I calculated the density and mean nearest-neighbour distance of 12 crystals that contain tungsten with CHGNet 0.3.0, using the chgnet package, and put the results in the table below. The mean atomic mass isn't a calculated result. It follows directly from the formula.

```json
[
  {"crystal": "AgW (Cmmm)", "density (g/cm³)": 14.3, "mean nearest-neighbour distance (Å)": 2.738, "mean atomic mass (u)": 145.86},
  {"crystal": "WMo (Cmm2)", "density (g/cm³)": 14.4, "mean nearest-neighbour distance (Å)": 2.746, "mean atomic mass (u)": 139.90},
  {"crystal": "NbW (P4/nmm)", "density (g/cm³)": 13.4, "mean nearest-neighbour distance (Å)": 2.794, "mean atomic mass (u)": 138.37},
  {"crystal": "WAs (I4_1md)", "density (g/cm³)": 13.0, "mean nearest-neighbour distance (Å)": 2.558, "mean atomic mass (u)": 129.38},
  {"crystal": "W4MoN5 (Amm2)", "density (g/cm³)": 14.4, "mean nearest-neighbour distance (Å)": 2.195, "mean atomic mass (u)": 90.13},
  {"crystal": "Cu5W (P6_322)", "density (g/cm³)": 11.0, "mean nearest-neighbour distance (Å)": 2.597, "mean atomic mass (u)": 83.60},
  {"crystal": "WP2 (Cmc2_1)", "density (g/cm³)": 9.0, "mean nearest-neighbour distance (Å)": 2.313, "mean atomic mass (u)": 81.93},
  {"crystal": "ZrWN2 (R-3m)", "density (g/cm³)": 11.1, "mean nearest-neighbour distance (Å)": 2.229, "mean atomic mass (u)": 75.77},
  {"crystal": "Zr4WC5 (R-3m)", "density (g/cm³)": 8.1, "mean nearest-neighbour distance (Å)": 2.300, "mean atomic mass (u)": 60.88},
  {"crystal": "Ti3WPb3O12 (R3)", "density (g/cm³)": 5.4, "mean nearest-neighbour distance (Å)": 1.917, "mean atomic mass (u)": 60.05},
  {"crystal": "W3MoO12 (I4mm)", "density (g/cm³)": 6.0, "mean nearest-neighbour distance (Å)": 1.870, "mean atomic mass (u)": 52.47},
  {"crystal": "Ti2NbWO8 (Immm)", "density (g/cm³)": 6.0, "mean nearest-neighbour distance (Å)": 1.995, "mean atomic mass (u)": 41.71}
]
```

NbW has the largest mean nearest-neighbour distance in the table at 2.794 Å, and W3MoO12 has the smallest mean nearest-neighbour distance at 1.870 Å. As a rough trend, the entries with a higher mean atomic mass also have a larger mean nearest-neighbour distance. One case that doesn't fit is AgW compared with NbW. The mean atomic mass of AgW is 145.86 u and that of NbW is 138.37 u, but the mean nearest-neighbour distance of AgW (2.738 Å) is smaller than the 2.794 Å of NbW.